### Computed density of states near the Fermi level, distance to the site's neighbours and change in volume per atom for point defects in crystals that contain molybdenum

For 10 point defects in crystals that contain molybdenum, the density of states near the Fermi level, distance to the site's neighbours and change in volume per atom were computed with r2SCAN in VASP, and the results appear in the table.

| crystal | crystal structure | defect | DOS within 0.4 eV of the Fermi level (states/eV per atom) | mean distance to neighbours (Å) | change in volume (%) |
|---|---|---|---|---|---|
| ZrMo2 | cubic Laves | Ti-doped, cell of 24 atoms | 0.585 | 3.16 | -0.973 |
| Mo3Sb7 | Im-3m | 8.33% W | 0.812 | 2.85 | -0.004 |
| Mo | bcc | 12.5% W | 0.536 | 2.73 | 0.118 |
| TaW2MoN4 | Amm2 | 12.5% C | 0.390 | 2.20 | 0.207 |
| Ir3Mo | P6_3/mmc | 16.7% Nb | 0.566 | 2.75 | 0.455 |
| W3MoSi8 | Cmmm | Ta-doped, cell of 36 atoms | 0.168 | 2.63 | 0.625 |
| WMo2 | CdI2 type | 11.1% Zr | 0.526 | 2.79 | 1.037 |
| MoSiC2 | P3m1 | 12.5% Ga | 0.382 | 2.01 | 1.223 |
| W2Mo3N5 | P-6m2 | 6.67% P | 0.469 | 2.38 | 3.485 |
| TaMoN | P4/nmm | P-doped, cell of 24 atoms | 0.264 | 2.38 | 4.019 |

The change in volume per atom ranged from -0.973 % for Ti-doped ZrMo2 to 4.019 % for P-doped TaMoN. The density of states near the Fermi level and the change in volume per atom tended to move in opposite directions in this table. One exception was W2Mo3N5 with 6.67% P compared with Ta-doped W3MoSi8. Its density of states near the Fermi level was higher, at 0.469 states/eV per atom versus 0.168 states/eV per atom, but its change in volume per atom, at 3.485 %, was larger than the 0.625 % of Ta-doped W3MoSi8. A similar departure appeared when WMo2 with 11.1% Zr was set beside TaW2MoN4 with 12.5% C. Although the density of states near the Fermi level of WMo2 with 11.1% Zr was higher, at 0.526 states/eV per atom to 0.390 states/eV per atom, its change in volume per atom was larger, at 1.037 % against 0.207 %. For the 3 crystals that contain nitrogen, the average change in volume per atom was 2.570 %. The remaining crystals averaged 0.354 %.